# Results for crystals of space group P2_1/m: lattice parameter b, band gap, mean nearest-neighbour distance and density

This table collects our optB88-vdW results for the lattice parameter b, band gap, mean nearest-neighbour distance and density of 9 crystals of space group P2_1/m. We run all calculations in CP2K.

```
crystal    b (Å)  band gap (eV)  mean nearest-neighbour distance (Å)  density (g/cm³)
Mo2Te3Se   3.493          0.000                               2.7173              6.9
PdPtSi2    3.606          0.000                               2.4508              9.6
HfTiBr2N2  3.487          1.219                               2.2447              5.8
Sc3AlN4    3.115          0.339                               2.1737              4.2
Si2PbN4    3.124          0.904                               1.7901              5.7
ZrSi2N4    3.072          1.858                               1.7886              3.8
HfSi2N4    3.069          2.337                               1.7839              5.6
Si2SnN4    3.086          2.214                               1.7781              4.4
Si2GeN4    2.984          3.508                               1.7547              3.9
```

The density ranges from 3.8 g/cm³ for ZrSi2N4 to 9.6 g/cm³ for PdPtSi2. The lattice parameter b tends to rise with the density: where the density is higher, the lattice parameter b is mostly larger too.

HfSi2N4 and Sc3AlN4 go against this tendency. The density of HfSi2N4 is higher (5.6 g/cm³ against 4.2 g/cm³), yet its lattice parameter b is smaller (3.069 Å against 3.115 Å). The series Si2GeN4 3.9 g/cm³, Si2SnN4 4.4 g/cm³, Si2PbN4 5.7 g/cm³ replaces one element by the next one down the group, and each step raises the density.